**Computed values of elastic constant C33, Young's modulus and mean nearest-neighbour distance, crystals of space group P31m**

The table below lists 10 crystals of space group P31m with their elastic constant C33, Young's modulus and mean nearest-neighbour distance. All values were calculated with PET-OMat-S in UPET. Bear in mind that some of these crystals exist only on paper, and calculations like these don't show which ones can be made.

| crystal | C33 (GPa) | Young's modulus (GPa) | mean nearest-neighbour distance (Å) |
|---|---|---|---|
| Al6AsP2N3 | 243.0 | 146.1 | 2.046 |
| Cd5HgSeS5 | 83.3 | 44.5 | 2.583 |
| Si5Sn | 168.1 | 118.9 | 2.399 |
| ScAl2In3N6 | 256.3 | 178.6 | 2.000 |
| ZnCd5SeS5 | 90.7 | 50.1 | 2.495 |
| Ta2WMo3C3N3 | 570.9 | 419.2 | 2.173 |
| In5BN6 | 252.2 | 163.9 | 1.926 |
| MgCd3Cu2O6 | 150.4 | 52.1 | 2.036 |
| TaSi5C6 | 393.3 | 324.2 | 1.909 |
| Ga6AsN5 | 288.4 | 209.9 | 2.017 |

Every crystal has the same rank in Young's modulus as in elastic constant C33. The Young's modulus is highest for Ta2WMo3C3N3 (419.2 GPa) and lowest for Cd5HgSeS5 (44.5 GPa). Splitting the table helps here: the 3 crystals that contain cadmium have an average Young's modulus of 48.9 GPa, the other crystals one of 223.0 GPa.